# Point defects in crystals that contain titanium compared by change in volume per atom, substitution energy and distance to the site's neighbours

For 13 point defects in crystals that contain titanium, the table gives the change in volume per atom, substitution energy and distance to the site's neighbours that r2SCAN calculations in the unnamed code yield.

| crystal | crystal structure | defect | change in volume (%) | substitution energy (eV) | mean distance to neighbours (Å) |
|---|---|---|---|---|---|
| TiO2 | Pnma | Se-doped, cell of 24 atoms | 8.1 | 4.9 | 2.4614 |
| Hf3TiC2N2 | P4mm | Cl-doped, cell of 32 atoms | 3.1 | 2.6 | 2.5195 |
| TiNbAl6 | C2/m | In-doped, cell of 24 atoms | 1.7 | 0.8 | 2.8766 |
| ZrTi2N3 | I4/mmm | Hf-doped, cell of 30 atoms | 1.4 | 0.0 | 2.2143 |
| HfTi3O8 | Cm | Nb-doped, cell of 36 atoms | 1.1 | 1.4 | 1.9944 |
| ZrTi3Si4 | Pm | Mg-doped, cell of 32 atoms | 1.1 | 2.4 | 2.6930 |
| Ti3Mn8Al | P3m1 | Hf-doped, cell of 36 atoms | 1.0 | 0.2 | 2.8207 |
| TiNiO3 | R-3 | Ga-doped, cell of 40 atoms | 0.0 | −0.7 | 2.0061 |
| Ti4Co7Ge6 | Im-3m | Si-doped, cell of 34 atoms | −0.5 | −0.7 | 2.3004 |
| TiCr2 | cubic Laves | V-doped, cell of 24 atoms | −0.9 | 0.3 | 2.8406 |
| Ti5Se4 | I4/m | Cl-doped, cell of 27 atoms | −0.9 | 0.7 | 2.5848 |
| ZrHfTi2Si8 | Cm | V-doped, cell of 24 atoms | −1.1 | 1.1 | 2.6396 |
| PbTiO3 | P4mm | H-doped, cell of 30 atoms | −4.3 | 4.8 | 1.9410 |

The smallest change in volume per atom belongs to H-doped PbTiO3 (−4.3 %), the largest change in volume per atom to Se-doped TiO2 (8.1 %). We find no clear pattern between the change in volume per atom and the substitution energy in these crystals. The calculations treat the defects as neutral and take the pure elements as the source and sink of exchanged atoms.